The following table covers 9 crystals that contain scandium. It shows their calculated band gaps, obtained with optB88-vdW in CP2K. The crystal structures were relaxed beforehand with PBEsol, a different method from the one used for these values. The mean atomic mass follows from the formula alone. No calculation of the crystal is needed for it.

```
crystal     structure  mean atomic mass (u)  band gap (eV)
ScInGeSe4       I-4m2                 78.33            0.0
Sc4SeS3         Pm-3m                 44.37            0.0
ScRh        CsCl type                 73.93            0.0
ScZrNi3Ru3      P-4m2                 76.93            0.0
Sc3AlIn2N6       P3m1                 39.63            0.7
ScAlN2           R-3m                 24.99            0.8
YScInN3          P3m1                 48.45            1.2
Sc2InN3          C2/c                 41.13            1.4
ScGaN2           P3m1                 35.67            2.4
```

For most crystals here, the mean atomic mass and the band gap change in opposite directions. A higher mean atomic mass usually comes with a smaller band gap. Not every pair fits. Compare YScInN3 (mean atomic mass 48.45 u, band gap 1.2 eV) with Sc3AlIn2N6 (mean atomic mass 39.63 u, band gap 0.7 eV). The mean atomic mass is higher for YScInN3, and yet the band gap is larger. The 5 crystals that contain nitrogen have a mean band gap of 1.3 eV. For the rest, the mean is 0.0 eV.